Calculated volume per atom and density of crystals that contain silicon

For 9 crystals that contain silicon, the volume per atom and density were calculated with rigid-ion Morse using LAMMPS and are given below. The mean atomic mass follows from the composition and is therefore not a calculated result.

```json
[
  {"crystal": "Zr2SiGeO8 (I-4m2)", "volume per atom (Å³)": 11.370, "mean atomic mass (u)": 34, "density (g/cm³)": 5.0},
  {"crystal": "Zr2SiGeO8 (Pmmm)", "volume per atom (Å³)": 10.991, "mean atomic mass (u)": 34, "density (g/cm³)": 5.2},
  {"crystal": "ZrSiO4 (I4_1md)", "volume per atom (Å³)": 10.728, "mean atomic mass (u)": 31, "density (g/cm³)": 4.7},
  {"crystal": "MgCu2SiO4 (P-3m1)", "volume per atom (Å³)": 10.983, "mean atomic mass (u)": 30, "density (g/cm³)": 4.6},
  {"crystal": "MgZnSiO4 (Cm)", "volume per atom (Å³)": 11.241, "mean atomic mass (u)": 26, "density (g/cm³)": 3.8},
  {"crystal": "Si2GeO6 (C222)", "volume per atom (Å³)": 14.889, "mean atomic mass (u)": 25, "density (g/cm³)": 2.8},
  {"crystal": "CaSc2Si2O8 (P-3c1)", "volume per atom (Å³)": 14.696, "mean atomic mass (u)": 24, "density (g/cm³)": 2.7},
  {"crystal": "Mg2SiO4 (Pnma)", "volume per atom (Å³)": 10.585, "mean atomic mass (u)": 20, "density (g/cm³)": 3.2},
  {"crystal": "Li4Si3GeO10 (P1)", "volume per atom (Å³)": 11.939, "mean atomic mass (u)": 19, "density (g/cm³)": 2.7}
]
```

The 3 crystals that contain zirconium have a mean density of 5.0 g/cm³, against 3.3 g/cm³ for the remaining ones. Crystals with a higher density tend to have a higher mean atomic mass as well. One departure is seen for Mg2SiO4, whose density of 3.2 g/cm³ is higher than the 2.8 g/cm³ of Si2GeO6, while its mean atomic mass of 20 u is lower than the 25 u of Si2GeO6. The lower density of Si2GeO6 relative to Mg2SiO4 is due to the larger volume per atom of Si2GeO6, 14.889 Å³ as opposed to 10.585 Å³, which more than offsets its heavier atoms. Some of these crystals exist only on paper, and calculations of this kind do not reveal whether all of them can be made.